Calculated formation energy and mean nearest-neighbour distance for crystals that contain niobium

Here 11 crystals that contain niobium appear with their formation energy and mean nearest-neighbour distance, each computed with MACE-MPA-0 using MACE 0.3.16.

| crystal | formation energy (eV/atom) | mean nearest-neighbour distance (Å) |
|---|---|---|
| Nb2RuN3 (P-3m1) | −0.43 | 2.1812 |
| NbW4C5 (P-6m2) | −0.13 | 2.1955 |
| Ta3Nb3Ge2 (R32) | −0.26 | 2.6362 |
| Hf2TiNbSi4 (Pmmm) | −0.44 | 2.6260 |
| Ta4Nb2N3 (Cm) | −0.90 | 2.1577 |
| TiNbVN3 (C2/m) | −1.23 | 2.0699 |
| NaLiNb2O6 (R3) | −2.60 | 1.9751 |
| Nb3Co5Ni3 (Cm) | −0.14 | 2.5470 |
| NbRe (Cmme) | −0.01 | 2.7125 |
| HfTa3NbC5 (Cm) | −0.25 | 2.2430 |
| Ta3Nb4N7 (C2/m) | −0.96 | 2.1526 |

The mean nearest-neighbour distance peaks at 2.7125 Å for NbRe and bottoms out at 1.9751 Å for NaLiNb2O6. In most pairs of crystals, the one with the higher formation energy also has the larger mean nearest-neighbour distance. NbW4C5 breaks the pattern relative to Ta3Nb3Ge2. Its formation energy is higher (−0.13 eV/atom against −0.26 eV/atom), and still its mean nearest-neighbour distance is smaller (2.1955 Å against 2.6362 Å).